**A look at density, formation energy, volume per atom and product of resistivity and mean free path in crystals that contain cadmium**

Calculations with PBE in GPAW give the density, formation energy, volume per atom and product of resistivity and mean free path of 7 crystals that contain cadmium, collected in the table below.

| crystal | density (g/cm³) | formation energy (eV/atom) | volume per atom (Å³) | resistivity × mean free path (×10⁻¹⁶ Ω m²) |
|---|---|---|---|---|
| AlCd2Ag (F-43m) | 7.5 | 0.126 | 20.018 | 7.9 |
| CdAu3 (Cu3Au type) | 15.6 | -0.140 | 18.661 | 9.2 |
| Cd3Pd (Cu3Au type) | 9.6 | -0.214 | 19.086 | 9.2 |
| CdAg2Ge (Heusler) | 8.6 | 0.123 | 19.256 | 11.4 |
| SrCaCd2 (Heusler) | 4.7 | -0.333 | 31.076 | 13.2 |
| SrCd (CsCl type) | 4.9 | -0.331 | 33.671 | 14.7 |
| BaCd (CsCl type) | 5.4 | -0.324 | 38.833 | 16.5 |

Where the product of resistivity and mean free path is larger, the volume per atom is mostly larger too. CdAu3 and AlCd2Ag go against this tendency. CdAu3 has the larger product of resistivity and mean free path (9.2 ×10⁻¹⁶ Ω m² against 7.9 ×10⁻¹⁶ Ω m²), yet its volume per atom is smaller than that of AlCd2Ag: 18.661 Å³ compared with 20.018 Å³. BaCd tops the list for product of resistivity and mean free path with 16.5 ×10⁻¹⁶ Ω m², while AlCd2Ag comes last with 7.9 ×10⁻¹⁶ Ω m².